The table gives elastic constant C11, elastic constant C33, elastic constant C12 and formation energy of 7 crystals of two elements. These are calculated values, obtained with LDA in SIESTA.

\begin{tabular}{lrrrrr}
\hline
crystal & structure & C11 (GPa) & C33 (GPa) & C12 (GPa) & formation energy (eV/atom) \\
\hline
NaN3 & R-3m & 40.19 & 123.83 & 20.06 & -0.469 \\
CdSe & NiAs type & 101.91 & 130.53 & 66.56 & -0.472 \\
HgS & wurtzite & 115.21 & 100.30 & 80.92 & -0.459 \\
CuO & P4\_2/mmc & 251.65 & 425.88 & 101.24 & -0.800 \\
WS2 & P6\_3/mmc & 266.90 & 82.56 & 57.67 & -1.110 \\
NbP & I4\_1md & 354.94 & 302.97 & 181.33 & -1.120 \\
WO2 & rutile & 481.11 & 562.09 & 381.44 & -2.342 \\
\hline
\end{tabular}

The formation energy ranges from -2.342 eV/atom for WO2 to -0.459 eV/atom for HgS. Sorting by elastic constant C11 roughly reverses the order by formation energy. A higher elastic constant C11 mostly means a lower formation energy. HgS and NaN3 do not fit. With 115.21 GPa against 40.19 GPa, HgS has the higher elastic constant C11. Its formation energy, -0.459 eV/atom, is nonetheless higher than that of NaN3, -0.469 eV/atom.